## Calculated lattice parameter a, formation energy and density of crystals of the Cu3Au type

This table covers 12 crystals of the Cu3Au type. Its columns give the lattice parameter a, formation energy and density, computed with WC using GPAW.

```
crystal  a (Å)  formation energy (eV/atom)  density (g/cm³)
MgAu3     4.10                     -0.4180           14.814
ZrZn3     4.01                     -0.2679            7.415
ZrHg3     4.38                     -0.1993           13.692
ZnAu3     4.05                     -0.1303           16.439
Cu3Pt     3.68                     -0.1263           12.806
AgAu3     4.10                     -0.0518           16.862
Au3Sn     4.22                     -0.0471           15.667
Ag3Pt     4.02                      0.0081           13.256
MnAu3     4.07                      0.0428           15.907
Ni3Au     3.66                      0.1033           12.639
MnCu3     3.65                      0.1741            8.394
MnAg3     4.04                      0.2482            9.563
```

AgAu3 has the highest density here, 16.862 g/cm³. ZrZn3 has the lowest, 7.415 g/cm³. The density and the lattice parameter a tend to move together. A higher density usually comes with a larger lattice parameter a. There can be exceptions. Compare ZnAu3 with ZrHg3. The density is 16.439 g/cm³ for ZnAu3 and 13.692 g/cm³ for ZrHg3. The lattice parameter a is 4.05 Å for ZnAu3 and 4.38 Å for ZrHg3. So here the trend breaks, since the lattice parameter a of ZnAu3 is smaller. Now follow one group down the periodic table: MnCu3 8.394 g/cm³, MnAg3 9.563 g/cm³, MnAu3 15.907 g/cm³. Only one element changes. The density rises at each step.